## Table of change in volume per atom, substitution energy and density of states near the Fermi level for point defects in crystals that contain nitrogen

Calculations with r2SCAN+rVV10 in the unnamed code yield the change in volume per atom, substitution energy and density of states near the Fermi level for 7 point defects in crystals that contain nitrogen. These values make up the table.

```
crystal,crystal structure,defect,change in volume (%),substitution energy (eV),DOS within 0.4 eV of the Fermi level (states/eV per atom)
TiN,rock salt,"Li-doped, cell of 32 atoms",-0.8,1.491,0.4
Ti2AlN,P6_3/mmc,"F-doped, cell of 32 atoms",0.5,1.093,0.4
MoN,P6_3mc,"W-doped, cell of 32 atoms",0.0,0.438,0.4
Ti2GaN,P6_3/mmc,"Ge-doped, cell of 32 atoms",-0.3,-0.029,0.4
WN,WC type,"Rh-doped, cell of 36 atoms",0.5,-0.251,0.4
Ta5NbN6,Cm,"Zr-doped, cell of 24 atoms",1.2,-1.223,0.1
W2N3,P6_3/mmc,"S-doped, cell of 40 atoms",3.0,-1.702,0.3
```

Among these crystals, S-doped W2N3 reaches the largest change in volume per atom. The crystal with the smallest change in volume per atom is Li-doped TiN. Crystals with a larger change in volume per atom tend to have a lower substitution energy. F-doped Ti2AlN and Ge-doped Ti2GaN form an exception. The change in volume per atom of F-doped Ti2AlN (0.5 %) is larger than that of Ge-doped Ti2GaN (-0.3 %). Even so, the substitution energy of F-doped Ti2AlN (1.093 eV) is higher than that of Ge-doped Ti2GaN (-0.029 eV). The 3 crystals that contain titanium have a mean change in volume per atom of -0.2 %. The others average 1.2 %. The defect energies are for neutral defects. They assume that atoms are exchanged with the pure elements.